Calculated band gap and mean nearest-neighbour distance of sheets that contain sulfur

For each of 14 sheets that contain sulfur, the table gives the band gap and mean nearest-neighbour distance as calculated with r2SCAN in VASP 6.6.1.

```
crystal       band gap (eV)  mean nearest-neighbour distance (Å)
Mo4TeSe2S5              1.6                                 2.45
W2Mo2Se5S3              1.7                                 2.46
Zr2TaNbSe4S4            0.0                                 2.54
Mo4Te5Se2S              1.2                                 2.57
ZrTiSn2Se4S4            0.0                                 2.54
Pt2SnSe4S2              1.9                                 2.47
Zr2TeSeS2               0.3                                 2.65
PtSn3Se6S2              1.3                                 2.55
In2Si2TeS5              2.0                                 2.28
AlGa3TeSeS2             1.5                                 2.42
Al2In2SeS3              2.6                                 2.36
Sc2Sb2Te5S              1.1                                 2.77
TaS2                    0.0                                 2.47
WMoTeSeS2               1.4                                 2.48
```

Sc2Sb2Te5S has the largest mean nearest-neighbour distance in the table, 2.77 Å. The smallest is that of In2Si2TeS5, 2.28 Å. Crystals with a larger band gap tend to have a smaller mean nearest-neighbour distance. An exception is PtSn3Se6S2: its band gap is larger than that of TaS2 (1.3 eV against 0.0 eV), yet its mean nearest-neighbour distance is larger (2.55 Å against 2.47 Å).